**Films with (11-20) faces: minimum direct gap and surface energy**

This table summarizes minimum direct gap and surface energy of 8 films with (11-20) faces, as computed at the r2SCAN level with VASP.

```
crystal	crystal structure	film	minimum direct gap (eV)	surface energy (J/m²)
AlBPN(11-20)	P3m1	6.3 Å	2.256	1.4
B3AsP2(11-20)	P3m1	6.5 Å	0.977	1.8
LuZnCuAs2(11-20)	P3m1	6.0 Å	0.599	1.0
SrHfSb2(11-20)	R-3m	8.4 Å	0.364	0.8
YTlS2(11-20)	R-3m	5.9 Å	1.617	0.8
Ga4SbAsP2(11-20)	R3m	6.1 Å	0.546	0.7
Ga3In2SbAs4(11-20)	R3m	8.4 Å	1.296	0.5
Li5NCl2(11-20)	R-3m	3.6 Å	1.486	0.4
```

Across these crystals, surface energy does not follow minimum direct gap in any evident way. Crystals that contain antimony (3 in total) have a mean minimum direct gap of 0.735 eV, against 1.387 eV for the others.